For 12 crystals of space group Pmc2_1 that contain oxygen, MACE calculations at the MACE-MPA-0 level give the maximum zone-centre phonon frequency without LO shift and mean nearest-neighbour distance shown below. The mean atomic mass is derived from the formula alone.

| crystal | max. phonon at Γ, no LO shift (cm⁻¹) | mean nearest-neighbour distance (Å) | mean atomic mass (u) |
|---|---|---|---|
| HgSnH2O4 | 2866.88 | 1.4564 | 48 |
| TiSiO4 | 1068.04 | 1.6922 | 23 |
| TiVO4 | 877.79 | 1.8238 | 27 |
| TaGaO4 | 756.19 | 1.9721 | 52 |
| NbGaO4 | 740.92 | 1.9793 | 38 |
| ScNbO4 | 706.15 | 2.0400 | 34 |
| ZrGeO4 | 674.49 | 1.9497 | 38 |
| AlCdNO | 652.07 | 1.9286 | 42 |
| SrSc2NbO6 | 635.96 | 2.1268 | 37 |
| InHgSnO4 | 573.82 | 2.1277 | 71 |
| ZrNbO4 | 561.92 | 2.1046 | 41 |
| InCuSnO4 | 551.48 | 2.1195 | 52 |

Of all entries, InHgSnO4 has the largest mean nearest-neighbour distance (2.1277 Å) and HgSnH2O4 the smallest (1.4564 Å). A higher maximum zone-centre phonon frequency without LO shift tends to go with a smaller mean nearest-neighbour distance. NbGaO4 and AlCdNO break the pattern. The maximum zone-centre phonon frequency without LO shift of NbGaO4 is higher (740.92 cm⁻¹ against 652.07 cm⁻¹), but its mean nearest-neighbour distance is larger (1.9793 Å against 1.9286 Å).